## Calculated density of states near the Fermi level and distance to the site's neighbours for point defects in crystals that contain sulfur

We ran PBE+D3(BJ) calculations in GPAW 26.7.0 for 10 point defects in crystals that contain sulfur. The table shows the resulting density of states near the Fermi level and distance to the site's neighbours.

```
crystal     crystal structure                      defect  DOS within 0.4 eV of the Fermi level (states/eV per atom)  mean distance to neighbours (Å)
ZnCu5Te2S4               P3m1                     8.33% P                                                       0.42                             2.21
NbWS4                   P-6m2                       25% P                                                       0.18                             2.30
VWS4                    P-6m2  Cl-doped, cell of 24 atoms                                                       0.32                             2.43
ReMo3S8                  Pmm2                    6.25% Cl                                                       0.37                             2.50
VMoTe2S2                P-6m2                    12.5% Cl                                                       0.64                             2.52
TaMoS4                  P-6m2  Br-doped, cell of 24 atoms                                                       0.42                             2.60
Nb2SeS3                  P3m1  Br-doped, cell of 24 atoms                                                       0.60                             2.67
TaNbS4                  P-3m1                    12.5% Br                                                       0.50                             2.69
WMoTe2S2                   Pm                    12.5% Sb                                                       0.32                             2.72
TaWSe3S                  P3m1  Sb-doped, cell of 24 atoms                                                       0.27                             2.74
```

The distance to the site's neighbours does not tell you much about the density of states near the Fermi level here. We see no clear trend. VMoTe2S2 with 12.5% Cl has the highest density of states near the Fermi level in the table, with 0.64 states/eV per atom. NbWS4 with 25% P has the lowest density of states near the Fermi level, with 0.18 states/eV per atom. Similar distance to the site's neighbours does not mean similar density of states near the Fermi level. ReMo3S8 with 6.25% Cl has 2.50 Å and VMoTe2S2 with 12.5% Cl has 2.52 Å. But the density of states near the Fermi level is 0.37 states/eV per atom for ReMo3S8 with 6.25% Cl and 0.64 states/eV per atom for VMoTe2S2 with 12.5% Cl. Take the 4 crystals that contain tungsten. On average, their density of states near the Fermi level is 0.27 states/eV per atom. The other crystals average 0.49 states/eV per atom.